## Density, mean nearest-neighbour distance and Young's modulus of crystals that contain tin

This table covers 17 crystals that contain tin. Their density, mean nearest-neighbour distance and Young's modulus were calculated with SevenNet-l3i5+D3(BJ) using SevenNet 0.13.0.

| crystal | structure | density (g/cm³) | mean nearest-neighbour distance (Å) | Young's modulus (GPa) |
|---|---|---|---|---|
| Ge5SnN8 | R-3m | 6.6 | 1.955 | 314.33 |
| GeSnO4 | Cmmm | 6.4 | 1.939 | 263.42 |
| SiGeSn2O8 | I-4 | 6.3 | 1.793 | 136.95 |
| BaSrTiSnO6 | I-4 | 6.1 | 2.139 | 214.79 |
| Ge5SnN8 | I-4 | 5.9 | 1.861 | 211.09 |
| ZnSn3O4 | Pmm2 | 5.8 | 2.122 | 43.69 |
| ZrHfTiSnO8 | C222 | 5.8 | 2.021 | 114.32 |
| Ge3Sn3N8 | Pm | 5.6 | 1.902 | 107.60 |
| SiGe2Sn3N8 | Pm | 5.4 | 1.875 | 121.08 |
| SnSiO3 | Cm | 5.1 | 1.798 | 93.16 |
| Zn4SiSnO8 | I-4 | 5.0 | 1.847 | 83.33 |
| Sn3SeS5 | P3m1 | 4.7 | 2.600 | 48.04 |
| Cs2SnI4Br2 | I4/mmm | 4.7 | 3.064 | 12.47 |
| Sn4SeS7 | Pm | 4.6 | 2.591 | 45.35 |
| Mg3ZnSi2Sn2O12 | P1 | 4.6 | 1.841 | 120.53 |
| CsRbSnF6 | P-3m1 | 4.5 | 2.240 | 29.79 |
| SnSiO4 | C2 | 3.4 | 1.768 | 29.52 |

- Of the crystals listed, Ge5SnN8 (R-3m) has the highest Young's modulus, 314.33 GPa, and Cs2SnI4Br2 the lowest, 12.47 GPa.
- A higher density goes, on the whole, with a higher Young's modulus.
- ZnSn3O4 runs against this tendency: its density of 5.8 g/cm³ is higher than that of Mg3ZnSi2Sn2O12 (4.6 g/cm³), yet its Young's modulus, 43.69 GPa, is lower than the 120.53 GPa of Mg3ZnSi2Sn2O12.
- Close in density at 6.4 g/cm³ and 6.3 g/cm³, GeSnO4 and SiGeSn2O8 stand well apart in Young's modulus, at 263.42 GPa and 136.95 GPa.
- Averaged over the 6 crystals that contain germanium, the Young's modulus is 192.41 GPa, against 75.91 GPa for the rest.